### Table of substitution energy and distance to the site's neighbours: aluminium-doped crystals

This table holds substitution energy and distance to the site's neighbours of 7 aluminium-doped crystals, all worked out by calculation in UPET with PET-OMat-S.

| crystal | crystal structure | defect | substitution energy (eV) | mean distance to neighbours (Å) |
|---|---|---|---|---|
| Si2Ge3SnN8 | Pm | Al-doped, cell of 28 atoms | -1.624 | 1.8420 |
| GeSnO4 | Pmn2_1 | Al-doped, cell of 24 atoms | -1.869 | 1.9501 |
| ZnSnO3 | R32 | Al-doped, cell of 40 atoms | -2.057 | 1.9763 |
| GaAs | zinc blende | Al-doped, cell of 32 atoms | -0.292 | 2.4826 |
| Si2Sn | P3m1 | Al-doped, cell of 48 atoms | 0.041 | 2.5093 |
| Ge2Sn | P3m1 | Al-doped, cell of 24 atoms | 0.424 | 2.6549 |
| Nb4Sn3 | I4/mmm | Al-doped, cell of 35 atoms | -0.228 | 3.1576 |

On the whole, the distance to the site's neighbours is larger where the substitution energy is higher. Al-doped Si2Ge3SnN8 goes against this. Its substitution energy is higher than that of Al-doped ZnSnO3 (-1.624 eV against -2.057 eV), yet its distance to the site's neighbours is smaller (1.8420 Å against 1.9763 Å). At the top of the range in substitution energy stands Al-doped Ge2Sn, with 0.424 eV. At the bottom stands Al-doped ZnSnO3, with -2.057 eV. The energies refer to neutral defects and to exchange of atoms with the pure elements.